# Density and bulk modulus across crystals that contain vanadium

The table lists the density and bulk modulus of 15 crystals that contain vanadium. All values were calculated with SevenNet-0 in SevenNet.

```
crystal	density (g/cm³)	bulk modulus (GPa)
Na2VNiO4 (C2/m)	4.3	102.5
La2NbVO8 (I-4)	5.4	112.2
V4AlTe8 (F-43m)	5.8	18.2
Sm2NbVO8 (I-4)	6.0	124.0
V6AlSn (Pm-3)	6.4	143.6
Ta2NbVO8 (C222)	6.6	133.7
NbVC (P2_1/m)	6.7	177.4
TaVRu2O8 (Cmm2)	7.0	207.5
Hf2TiVSi4 (Pm)	7.5	148.2
VW2Si6 (Fmmm)	8.1	219.3
V2W2Si5Ge3 (Pm)	8.2	187.7
V2CrWN4 (P-3m1)	8.9	281.4
Ta2VRu3Si3 (Amm2)	10.1	215.8
HfVW (Imma)	13.1	183.0
Nb2VW3 (Cmmm)	13.3	248.8
```

On the whole, the density and the bulk modulus rise together, though not in every case. HfVW and VW2Si6 are an exception. HfVW has a higher density than VW2Si6 (13.1 g/cm³ and 8.1 g/cm³), but a lower bulk modulus (183.0 GPa and 219.3 GPa).